### Crystals of space group P4/nmm: band gaps

The table lists the band gaps of 8 crystals of space group P4/nmm, calculated with PBE+D3(BJ) in Quantum ESPRESSO. The crystal structures had been relaxed beforehand with PBEsol. Mean atomic mass is included as a quantity fixed by the formula, independent of the calculations.

```
crystal,band gap (eV),mean atomic mass (u)
LiAl2Ag2,0.0,55
LiAl2Cu2,0.0,38
LaSbTe,0.0,129
RbAgO,0.5,70
RbNaO,0.9,41
RbKO,1.6,47
LaIO,3.3,94
LaClO,4.1,63
```

For these crystals, band gap and mean atomic mass vary largely independently of one another. The 5 crystals that contain oxygen have a mean band gap of 2.1 eV, compared with 0.0 eV for the rest.